Here we look at 8 arsenic-doped crystals that contain phosphorus. For each one, the substitution energy, gap between filled and empty levels and distance to the site's neighbours were calculated with PBEsol, using VASP 6.6.1.

\begin{tabular}{lrrrrr}
\hline
crystal & crystal structure & defect & substitution energy (eV) & gap between filled and empty levels (eV) & mean distance to neighbours (Å) \\
\hline
TaPO5 & C2/c & As-doped, cell of 28 atoms & 4.142 & 3.64 & 1.70 \\
AlGa3P4 & P-4m2 & As-doped, cell of 32 atoms & 0.230 & 1.39 & 2.42 \\
Al4GaP5 & R3m & As-doped, cell of 30 atoms & 0.301 & 1.36 & 2.43 \\
Ga3P2N & P3m1 & As-doped, cell of 24 atoms & -0.798 & 0.00 & 2.44 \\
Al3Ga3Sb2P4 & Pmm2 & As-doped, cell of 24 atoms & -0.504 & 0.68 & 2.47 \\
Al3Sb2P & Imm2 & As-doped, cell of 30 atoms & 0.180 & 0.79 & 2.49 \\
Ga2SbP & P-4m2 & As-doped, cell of 32 atoms & 0.017 & 0.07 & 2.50 \\
AlIn4P5 & I-4 & As-doped, cell of 30 atoms & 0.081 & 0.98 & 2.60 \\
\hline
\end{tabular}

Of the crystals in the table, As-doped TaPO5 has the largest gap between filled and empty levels, at 3.64 eV, and As-doped Ga3P2N has the smallest, at 0.00 eV. In most cases, a crystal whose gap between filled and empty levels is larger also has a higher substitution energy. Not every pair follows this. The substitution energy of As-doped AlGa3P4 (0.230 eV) is lower than that of As-doped Al4GaP5 (0.301 eV), even though As-doped AlGa3P4 has a larger gap between filled and empty levels, 1.39 eV against 1.36 eV. The 5 crystals that contain gallium have a mean gap between filled and empty levels of 0.70 eV, while the rest have a mean of 1.80 eV. Each defect is neutral, and its energy is given for atoms exchanged with the pure elements.